## Computed minimum direct gap, mean nearest-neighbour distance and density for crystals that contain hydrogen

For 17 crystals that contain hydrogen, we calculated minimum direct gap, mean nearest-neighbour distance and density with rev-vdW-DF2 in Quantum ESPRESSO. The results are in the table. The column with mean atomic mass needs no calculation. The formula fixes it.

\begin{tabular}{lrrrrr}
\hline
crystal & structure & mean atomic mass (u) & minimum direct gap (eV) & mean nearest-neighbour distance (Å) & density (g/cm³) \\
\hline
Cd3H4O5 & P-3m1 & 35 & 0.789 & 1.4369 & 5.4 \\
Zn3H4O5 & P-3m1 & 23 & 1.721 & 1.3665 & 4.5 \\
HBr & P6\_3/mmc & 40 & 0.991 & 1.9573 & 3.8 \\
HI & Cmc2\_1 & 64 & 3.729 & 1.6696 & 3.7 \\
GaH2N & P3m1 & 21 & 3.229 & 1.3069 & 3.4 \\
GeH2 & P4\_32\_12 & 25 & 1.518 & 1.6682 & 3.2 \\
PdAs6H12O4 & C2/m & 27 & 1.305 & 1.4667 & 3.1 \\
ScHO2 & Cmc2\_1 & 19 & 4.428 & 1.5383 & 3.1 \\
MoSiH4N2 & Amm2 & 20 & 1.718 & 1.6414 & 3.0 \\
Mg2H2O3 & P-3m1 & 14 & 3.870 & 1.4501 & 2.7 \\
Mg3H4O5 & P-3m1 & 13 & 3.812 & 1.3552 & 2.6 \\
H6C6Br3N & P2\_1/m & 21 & 3.404 & 1.3126 & 2.5 \\
GeH4 & C2/c & 15 & 1.669 & 1.3120 & 1.9 \\
AlH2N & P3m1 & 11 & 5.091 & 1.3301 & 1.8 \\
HC & P-3m1 & 7 & 3.530 & 1.1192 & 1.7 \\
HCl & Cmc2\_1 & 18 & 5.605 & 1.3260 & 1.6 \\
H2S & P4\_2nm & 11 & 4.311 & 1.3704 & 1.3 \\
\hline
\end{tabular}

Where the mean atomic mass is higher, the minimum direct gap is usually smaller. Compare HI and GeH4. HI has a higher mean atomic mass (64 u, against 15 u for GeH4), but a larger minimum direct gap (3.729 eV, against 1.669 eV). In minimum direct gap, Cd3H4O5 sits at the bottom with 0.789 eV. HCl sits at the top with 5.605 eV.